### Calculated minimum direct gap, density, formation energy and volume per atom of crystals of space group I-4m2

Calculations with PBE in SIESTA 5.4.2 gave the minimum direct gap, density, formation energy and volume per atom of 7 crystals of space group I-4m2, which are listed in the table.

```
crystal       minimum direct gap (eV)  density (g/cm³)  formation energy (eV/atom)  volume per atom (Å³)
ZrHfO4                            4.1              6.4                     -3.5088                14.444
YTaO4                             3.0              6.2                     -3.2632                15.018
ScAl2InN4                         1.9              5.3                     -1.0309                10.598
Al3Ga2In2P7                       1.6              3.5                     -0.4441                22.710
YSc2InN4                          0.8              5.6                     -1.4698                12.864
Al3Ga2In2As7                      0.5              4.5                     -0.3850                25.666
Al3Ga2In2Sb7                      0.2              4.8                     -0.1572                32.230
```

The formation energy mostly fell as the minimum direct gap rose across the table. An exception appeared between ScAl2InN4 and YSc2InN4. The minimum direct gap was 1.9 eV for ScAl2InN4 and 0.8 eV for YSc2InN4, but the formation energy was -1.0309 eV/atom and -1.4698 eV/atom, so the formation energy of ScAl2InN4 was higher.

The densities here were likely slightly low, since PBE usually overestimates volumes a little.